### Mean nearest-neighbour distance and density of states near the Fermi level of films that contain nickel

The table lists mean nearest-neighbour distance and density of states near the Fermi level for 8 films that contain nickel, all computed with PBEsol in the unnamed plane-wave code.

```
crystal               crystal structure                    film  mean nearest-neighbour distance (Å)  DOS within 0.2 eV of the Fermi level (states/eV per atom)
Ni2B(100)                        I4/mcm                   9.8 Å                                 2.03                                                        0.7
Ti2CoNi2Si4(11-20)                 P3m1                   3.8 Å                                 2.26                                                        0.8
Ni3Si(311)                   Cu3Au type                   6.3 Å                                 2.26                                                        0.9
Co3Ni5Ir2Si20(11-20)                  –  9 Å, Ir at the surface                                 2.30                                                        0.3
ZrNi4As2(001)                  P4_2/mnm                   7.4 Å                                 2.37                                                        0.8
NiCu2Pt(010)                       C2/m                   7.9 Å                                 2.47                                                        0.9
DyNiSb(110)                half-Heusler                   4.4 Å                                 2.52                                                        2.5
Ni3Sn2Sb2(001)                     C2/m                  15.3 Å                                 2.56                                                        0.5
```

DyNiSb(110) has the highest density of states near the Fermi level (2.5 states/eV per atom), Co3Ni5Ir2Si20(11-20) the lowest (0.3 states/eV per atom). There is no clear relation between the mean nearest-neighbour distance and the density of states near the Fermi level in this table.